The band gaps below were calculated for 7 crystals that contain arsenic with PBEsol+D3(BJ), using GPAW 26.7.0. Relaxation of the structures was done earlier with r2SCAN, not with the method used here. Unlike the other columns, the mean atomic mass is taken from the formula.

| crystal | band gap (eV) | mean atomic mass (u) |
|---|---|---|
| Al3As2P (I-4m2) | 1.4 | 44 |
| Ga2BAsP2 (I-4m2) | 0.5 | 48 |
| Al2GaAs2P (P3m1) | 1.2 | 51 |
| Al4Sb2AsP (Pm) | 0.4 | 57 |
| ZnGeAsP (I2_12_12_1) | 0.7 | 61 |
| Cu3AsSe4 (Amm2) | 0.0 | 73 |
| SrCu2As2 (P-3m1) | 0.0 | 73 |

- Of the crystals, 3 contain aluminium. Their mean band gap is 1.0 eV, against 0.3 eV for the others.
- Mean atomic mass and band gap mostly run opposite: a higher mean atomic mass usually comes with a smaller band gap.
- Al2GaAs2P and Ga2BAsP2 are an exception. With 51 u against 48 u, Al2GaAs2P has the higher mean atomic mass, yet its band gap of 1.2 eV is larger than the 0.5 eV of Ga2BAsP2.